Band gaps of crystals that contain oxygen

This page collects calculated band gaps for 11 crystals that contain oxygen. The calculations were carried out in FLEUR at the LDA level. The crystal structures had been relaxed with r2SCAN+rVV10 before these calculations. Mean atomic masses are taken from the formulas and are not results of the calculations.

| crystal | structure | band gap (eV) | mean atomic mass (u) |
|---|---|---|---|
| SnO | Cmce | 1.27 | 67.35 |
| Sr3PbO4 | Amm2 | 1.82 | 66.76 |
| Sn2OF2 | C2/m | 2.27 | 58.28 |
| CuO | Cmce | 0.00 | 39.77 |
| PbO | wurtzite | 1.64 | 111.60 |
| CuO | P4/nmm | 0.00 | 39.77 |
| PbO | P4/nmm | 1.17 | 111.60 |
| Ge2OF2 | C2/m | 3.03 | 39.85 |
| MoO3 | P2_1/m | 1.90 | 35.99 |
| SrPb3O4 | Pm | 1.81 | 96.65 |
| SrPbO2 | Pmc2_1 | 1.35 | 81.70 |

CuO (Cmce) and Ge2OF2 have nearly the same mean atomic mass (39.77 u and 39.85 u) but clearly different band gap values (0.00 eV and 3.03 eV). The band gap cannot be told from the mean atomic mass here, since no clear relation between the two is found.